# Values of Debye temperature, elastic constant C11 and density for crystals that contain silicon

The table lists 14 crystals that contain silicon together with their Debye temperature, elastic constant C11 and density. All values were calculated with MACE-MPA-0 in MACE.

\begin{tabular}{lrrrr}
\hline
crystal & structure & elastic Debye temperature (K) & C11 (GPa) & density (g/cm³) \\
\hline
Ca3SiO & Pm-3m & 473 & 105 & 2.5 \\
MgSiN2 & R3m & 676 & 251 & 3.0 \\
MgSiAs2 & I-42d & 311 & 105 & 3.5 \\
Cu4SiGeO8 & I-4 & 315 & 131 & 4.8 \\
Zr2SiN4 & spinel & 683 & 380 & 5.3 \\
Co2PdRu2Si10 & R3m & 289 & 189 & 5.4 \\
ZrSiO & P4/nmm & 622 & 333 & 5.6 \\
MnAlNiSi & F-43m & 471 & 192 & 6.1 \\
V6NiSi & Pm-3 & 488 & 272 & 6.4 \\
TiNb3SiC3 & P3m1 & 613 & 392 & 6.5 \\
NiIrSi4 & P4/mmm & 332 & 227 & 6.9 \\
Mn3Si & Pm-3n & 563 & 332 & 7.2 \\
Fe2Co6NiSi3 & I4/mmm & 463 & 387 & 7.7 \\
NiPd2PtSi4 & P4mm & 370 & 203 & 8.8 \\
\hline
\end{tabular}

MnAlNiSi and Fe2Co6NiSi3 have nearly the same Debye temperature, 471 K and 463 K. Their values of elastic constant C11, however, differ clearly: 192 GPa against 387 GPa. Most crystals with a higher Debye temperature also have a higher elastic constant C11. This is a tendency, not a strict rule. The tendency does not hold everywhere. Take MgSiN2 and Fe2Co6NiSi3. The Debye temperature of MgSiN2 is 676 K and that of Fe2Co6NiSi3 is 463 K, so MgSiN2 has the higher Debye temperature. Even so, the elastic constant C11 of MgSiN2 is lower than that of Fe2Co6NiSi3, 251 GPa compared with 387 GPa.